Crystals that contain ruthenium: density, mean nearest-neighbour distance and formation energy

For 10 crystals that contain ruthenium we calculated the density, mean nearest-neighbour distance and formation energy with PBEsol in the unnamed plane-wave code, and the results are gathered in the table below.

\begin{tabular}{lrrrr}
\hline
crystal & structure & density (g/cm³) & mean nearest-neighbour distance (Å) & formation energy (eV/atom) \\
\hline
Ru2SnPb3O9 & P4/mmm & 9.51 & 2.1334 & -1.109 \\
ZrRuSi & P2\_1/m & 7.73 & 2.5328 & -0.924 \\
Al2RuB6 & R-3m & 4.80 & 1.9419 & -0.039 \\
FeNi3PtRu3 & P-4m2 & 12.42 & 2.5307 & 0.063 \\
ScRuGe & P-62m & 7.67 & 2.5795 & -0.826 \\
Ru4Te5Se3 & R3 & 8.85 & 2.5559 & -0.378 \\
Ni6Ru2Si3Ge & Pm & 8.57 & 2.3334 & -0.497 \\
MnRu5Sn6 & C2/m & 9.17 & 2.6686 & -0.051 \\
Ru6MoSi6 & P6/mmm & 8.01 & 2.4093 & -0.294 \\
KMnRuAs2 & I-4m2 & 5.61 & 2.6070 & -0.347 \\
\hline
\end{tabular}

The formation energy ranges from −1.109 eV/atom for Ru2SnPb3O9 up to 0.063 eV/atom for FeNi3PtRu3. The formation energy does not follow the mean nearest-neighbour distance in any recognisable pattern across this set. ScRuGe and KMnRuAs2 match closely in mean nearest-neighbour distance (2.5795 Å versus 2.6070 Å) but are well apart in formation energy, where ScRuGe has −0.826 eV/atom and KMnRuAs2 has −0.347 eV/atom.